For 16 films with (100) faces, ionisation energy, minimum direct gap and electron affinity were calculated with HISS, using the unnamed code. The results are tabulated below. Structures were relaxed beforehand with HSE06.

| crystal | crystal structure | film | ionisation energy (eV) | minimum direct gap (eV) | electron affinity (eV) |
|---|---|---|---|---|---|
| Sr2MgSb2(100) | Cmc2_1 | 9.5 Å | 4.05 | 1.2 | 2.85 |
| Ga2O3(100) | Pbcn | 3.7 Å | 8.22 | 4.6 | 3.77 |
| Cd3Hg2SeS4(100) | I-4m2 | 6.3 Å | 6.20 | 2.2 | 4.03 |
| Cd2SiSnP4(100) | I-4 | 5.8 Å | 5.24 | 1.7 | 3.60 |
| InAg2BS4(100) | I-4 | 11.1 Å | 5.97 | 2.9 | 3.27 |
| Pb7Se2S5(100) | C2/m | 8.2 Å | 5.30 | 1.9 | 3.42 |
| SrAlGaSe4(100) | P4/nbm | 15.3 Å | 7.04 | 3.5 | 3.65 |
| Ag2SiSe3(100) | Cmc2_1 | 18.0 Å | 6.26 | 2.4 | 3.88 |
| CdSn4Se5(100) | I4/m | 9.3 Å | 4.77 | 1.6 | 3.60 |
| TaZn2N3(100) | Cmc2_1 | 14.6 Å | 6.61 | 4.2 | 2.63 |
| AlAgHg2S4(100) | I-42m | 5.8 Å | 7.42 | 3.7 | 3.86 |
| Ba2HfSe4(100) | I4/mmm | 5.1 Å | 5.49 | 2.9 | 2.71 |
| Zn2GaNO2(100) | Cmc2_1 | 4.8 Å | 6.55 | 3.8 | 2.80 |
| Mg2CdSeS2(100) | Cmc2_1 | 6.2 Å | 7.05 | 4.1 | 2.95 |
| Sn2Te5(100) | C2/m | 5.8 Å | 5.16 | 1.8 | 3.44 |
| Pb3O4(100) | Pbam | 17.0 Å | 6.94 | 3.0 | 4.33 |

Ga2O3(100) has the largest minimum direct gap, 4.6 eV. Sr2MgSb2(100) has the smallest, 1.2 eV. A larger minimum direct gap generally goes with a higher ionisation energy, though not in every case. TaZn2N3(100) and AlAgHg2S4(100) go against this tendency. TaZn2N3(100) has the larger minimum direct gap (4.2 eV against 3.7 eV), yet its ionisation energy is lower: 6.61 eV against 7.42 eV. For the 3 crystals that contain tin, the mean minimum direct gap comes to 1.7 eV. The other crystals give 3.1 eV.